Density, band gap and lattice parameter a for crystals of space group Pc that contain oxygen

For 9 crystals of space group Pc that contain oxygen, the table shows density, band gap and lattice parameter a. These are results of PBE calculations run in VASP 6.6.1.

| crystal | density (g/cm³) | band gap (eV) | a (Å) |
|---|---|---|---|
| ScIn3O6 | 6.4 | 1.729 | 5.536 |
| ZrNbO4 | 6.0 | 0.000 | 5.129 |
| WPbO5 | 7.7 | 0.255 | 3.794 |
| HfVO4 | 7.6 | 0.000 | 4.913 |
| Na2ZnSiO4 | 3.2 | 3.172 | 5.338 |
| Ga3InO6 | 6.6 | 1.580 | 5.198 |
| Sc3InO6 | 4.8 | 3.609 | 5.422 |
| VWO4 | 8.1 | 0.000 | 4.940 |
| ScNbO4 | 4.9 | 2.586 | 5.078 |

As a rule, though with exceptions, a crystal with a larger band gap here has a lower density. WPbO5 and ZrNbO4 are an exception. The band gap of WPbO5, 0.255 eV, exceeds that of ZrNbO4, 0.000 eV, yet the density of WPbO5 is higher: 7.7 g/cm³ against 6.0 g/cm³. The 3 crystals that contain scandium have a mean band gap of 2.641 eV. The others average 0.835 eV. Measured volumes are usually slightly smaller than those from PBE, so the calculated densities are a little low.